For 16 point defects in crystals that contain tin, the distance to the site's neighbours and change in volume per atom are given in the following table. The values were obtained from calculations with PBEsol in VASP 6.6.1.

| crystal | crystal structure | defect | mean distance to neighbours (Å) | change in volume (%) |
|---|---|---|---|---|
| SnSiO4 | C222_1 | 6.25% Cl | 2.0949 | 11.63 |
| Si3Ge2Sn | P3m1 | Al-doped, cell of 24 atoms | 2.4952 | 0.73 |
| Sn3Te2Se | P-3m1 | Br-doped, cell of 24 atoms | 3.1248 | 1.91 |
| Al4SnO8 | C2/m | 25% Pb | 2.3538 | 13.59 |
| Li4InAgSn2 | R-3m | Pb-doped, cell of 32 atoms | 2.9331 | 2.94 |
| CdSnSe2 | P4/mmm | In-doped, cell of 32 atoms | 2.9785 | 0.65 |
| Si3Sn5 | Cm | 10% C | 2.2857 | -8.99 |
| Mg2SiSnN4 | I-4 | Bi-doped, cell of 32 atoms | 2.3664 | 3.79 |
| CdSnO3 | R32 | 8.33% N | 2.1703 | 0.55 |
| Si5Ge6Sn | P3m1 | As-doped, cell of 48 atoms | 2.4549 | 0.19 |
| SnC | zinc blende | 12.5% N | 2.1978 | 0.38 |
| PtSnTe2S2 | Cm | Br-doped, cell of 24 atoms | 2.8512 | -0.55 |
| Si5Sn | P3m1 | 5% Ga | 2.4053 | 0.20 |
| Ge7SnC4 | P3m1 | 8.33% P | 2.4805 | 3.58 |
| Sn4Se5S3 | Cm | N-doped, cell of 24 atoms | 2.1315 | -3.54 |
| SnPbTe2 | Pmma | 12.5% In | 3.2168 | -0.67 |

In this table, distance to the site's neighbours and change in volume per atom are not related in any clear way. Of all crystals in the table, Al4SnO8 with 25% Pb has the largest change in volume per atom, 13.59 %, while Si3Sn5 with 10% C has the smallest change in volume per atom, -8.99 %.